# Outward shift of the neighbours and gap between filled and empty levels for a set of point defects in crystals that contain lead

The table below lists 12 point defects in crystals that contain lead with their outward shift of the neighbours and gap between filled and empty levels, all calculated with LDA in CP2K 2026.2.

```
crystal      crystal structure                                                                        defect  mean outward shift of neighbours (Å)  gap between filled and empty levels (eV)
SnPbO2                  P4/nmm  Sn-on-Pb antisite, +1.6% biaxial strain in the (001) plane, cell of 32 atoms                                 -0.07                                     0.761
CdPbSeS                    R3m                                            S-on-Se antisite, cell of 28 atoms                                 -0.07                                     0.536
Pb2TeSe                   R-3m                                           Te-on-Se antisite, cell of 28 atoms                                  0.10                                     0.287
SnPbTe2                   R-3m                                           Sn-on-Pb antisite, cell of 28 atoms                                 -0.04                                     0.131
Pb6SeS5                  P-3m1                              Se-on-S antisite (site 2 of 3), cell of 36 atoms                                  0.06                                     0.123
CdPb3Te2Se2               R-3m                                           Pb-on-Cd antisite, cell of 32 atoms                                  0.11                                     0.061
Pb5TeS4                   I4/m                                            Te-on-S antisite, cell of 30 atoms                                  0.15                                     0.031
PbS                  rock salt                                                   S vacancy, cell of 53 atoms                                 -0.07                                     0.000
Pb5Te4Se                I4/mmm                             Pb-on-Te antisite (site 2 of 2), cell of 30 atoms                                 -0.03                                     0.000
PbSnS2                    Amm2                              Sn-on-S antisite (5-fold site), cell of 24 atoms                                  0.04                                     0.000
PbTe                    I4/mmm           Pb vacancy, +1% biaxial strain in the (001) plane, cell of 31 atoms                                  0.05                                     0.000
Pb4Te3Se                  R-3m                                                  Se vacancy, cell of 31 atoms                                 -0.08                                     0.000
```

Comparing the outward shift of the neighbours with the gap between filled and empty levels across the table shows no clear pattern.